## Computed values of Young's modulus and band gap for crystals that contain scandium

The table below lists the Young's modulus and band gap of 15 crystals that contain scandium, all of which I calculated with PBEsol in the unnamed code.

```
crystal      structure  Young's modulus (GPa)  band gap (eV)
Sc2AlGa3As6       P31m                  48.31           0.84
LaScSn          I4/mmm                  57.26           0.00
Sc2Hf2Cu3Ag       I4mm                  81.80           0.00
Sc5GeTe4          I4/m                  95.47           0.00
Sc2AlGa         P4/mmm                 100.06           0.00
ScCu         CsCl type                 114.08           0.00
ScRu         CsCl type                 154.04           0.00
Sc2AsO            R-3m                 170.82           0.00
Sc5GaN6          P-62m                 183.91           0.73
Sc3Al3Ga2Ir      P-62m                 184.07           0.00
YScGa2O6            R3                 193.32           3.51
Sc3Ga4InO12       C2/m                 209.90           2.63
ScGa3O6            R-3                 217.28           3.46
YSc2In2N5          P-1                 274.77           1.41
Sc4AlInN6         C2/m                 348.73           0.89
```

At the top of the range for Young's modulus is Sc4AlInN6 with 348.73 GPa, and at the bottom is Sc2AlGa3As6 with 48.31 GPa. In general I found that a higher Young's modulus goes together with a larger band gap, but not in every case.

An example that breaks the pattern is ScRu compared with Sc2AlGa3As6. Its Young's modulus (154.04 GPa) is higher than that of Sc2AlGa3As6 (48.31 GPa), and still its band gap (0.00 eV) is smaller than the 0.84 eV of Sc2AlGa3As6. The mean Young's modulus is 277.80 GPa among the 3 crystals that contain indium and 133.37 GPa among those that do not.